Computed band gaps of selected crystals that contain magnesium

The table below lists the band gaps of 10 crystals that contain magnesium, as calculated with r2SCAN in VASP. The crystal structures had been relaxed with PBEsol before these calculations were performed. The column giving the mean atomic mass follows from the formula and therefore carries no computational uncertainty.

```
crystal	structure	band gap (eV)	mean atomic mass (u)
Mg2ZnHg2Te5	Cm	1.16	115.3
MgAgAuSn	F-43m	0.00	112.0
Mg3Hg2Te3S2	Cm	0.00	92.1
La2MgGe2	P4/mbm	0.00	89.5
MgCd2Se3	I-4m2	1.71	81.0
Mg2HgSe2S	I-4m2	1.56	73.2
MgZn2	cubic Laves	0.00	51.7
MgAlIn3CdO8	R3m	2.25	45.4
Mg5Cd3S8	P222	2.98	44.7
Mg3ZnO4	Pmm2	2.43	25.3
```

A mean band gap of 2.31 eV is found for the 3 entries that contain cadmium, compared with 0.74 eV for the rest of the table. In general, a higher mean atomic mass goes together with a smaller band gap in this set, although the relation is not strict. An exception is Mg2ZnHg2Te5 compared with La2MgGe2: its mean atomic mass is higher, 115.3 u against 89.5 u, yet its band gap, 1.16 eV, is larger than the 0.00 eV of La2MgGe2. MgCd2Se3 and MgZn2 likewise depart from the tendency: MgCd2Se3 has the higher mean atomic mass (81.0 u against 51.7 u), but its band gap of 1.71 eV is larger than that of MgZn2, which is 0.00 eV.